**Table of formation energy and density for crystals of space group R3m**

The table lists the formation energy and density of 8 crystals of space group R3m, calculated with AM05 in SIESTA.

```
crystal      formation energy (eV/atom)  density (g/cm³)
Al2GaInSb4                      -0.1017            4.888
Al4InSb4As                      -0.1290            4.428
Ga4InSb4As                      -0.1398            5.422
SrLi4TeC                        -0.1992            3.379
GaInAsP                         -0.2660            4.902
VPO3                            -1.7275            3.467
Hf3GeO8                         -2.8420            3.713
Sr3LaTa3O12                     -3.1901            7.648
```

The density ranges from 3.379 g/cm³ for SrLi4TeC to 7.648 g/cm³ for Sr3LaTa3O12. In this table the formation energy and the density show no clear relation.